**The volume per atom and density of crystals that contain indium**

We look at the volume per atom and density of 10 crystals that contain indium. The numbers are calculated, not measured. The method is r2SCAN+rVV10, and the program is VASP.

```
crystal      structure  volume per atom (Å³)  density (g/cm³)
InSbAsN           P3m1                  22.4             6.04
ZrInNi4          F-43m                  13.4             9.13
GaIn3Sb4         P-43m                  33.2             5.64
In2AsN           P-4m2                  21.2             6.25
InBAsP             R3m                  18.2             5.27
InSb2           P6/mmm                  27.5             7.21
InBP2            P-3m1                  16.9             4.59
Ga2InSbAs2        Imm2                  26.2             5.54
InPd3       Cu3Au type                  15.9            11.35
KIn9Ni2         P6/mmm                  23.6             6.98
```

The volume per atom and the density show no clear relation in this table. Take the mean atomic mass in u. Divide it by the volume per atom in Å³. Multiply by 1.6605, and the result is the density in g/cm³. The highest density in the table is that of InPd3. The lowest is that of InBP2.